Shown below are 6 crystals of two elements with their density, mean nearest-neighbour distance and lattice thermal conductivity at 300 K. All values were calculated with PET-OMat-S using UPET 0.3.1.

```
crystal	structure	density (g/cm³)	mean nearest-neighbour distance (Å)	lattice thermal conductivity at 300 K (W/(m K))
ZrS2	Fd-3m	3.59	2.575	4
In2S3	I4_1md	3.40	2.457	2
Ga2S3	I4_1md	3.09	2.271	5
Al2S3	I4_1md	2.03	2.245	7
BeSe	zinc blende	4.21	2.243	108
AsO2	C2/c	5.40	1.869	6
```

The mean nearest-neighbour distance and the lattice thermal conductivity at 300 K broadly move in opposite directions: where the mean nearest-neighbour distance is larger, the lattice thermal conductivity at 300 K is mostly lower. The trend does not hold everywhere. Compared with In2S3, ZrS2 has a larger mean nearest-neighbour distance (2.575 Å against 2.457 Å), but its lattice thermal conductivity at 300 K is higher (4 W/(m K) against 2 W/(m K)). Along Al2S3 7 W/(m K), Ga2S3 5 W/(m K), In2S3 2 W/(m K), one element changes down a single group, and each step brings a smaller value of the lattice thermal conductivity at 300 K. Among these crystals, the lattice thermal conductivity at 300 K is highest for BeSe and lowest for In2S3, at 108 W/(m K) and 2 W/(m K) respectively. Although their mean nearest-neighbour distance is almost identical, at 2.271 Å for Ga2S3 and 2.243 Å for BeSe, the two differ clearly in lattice thermal conductivity at 300 K, with 5 W/(m K) and 108 W/(m K).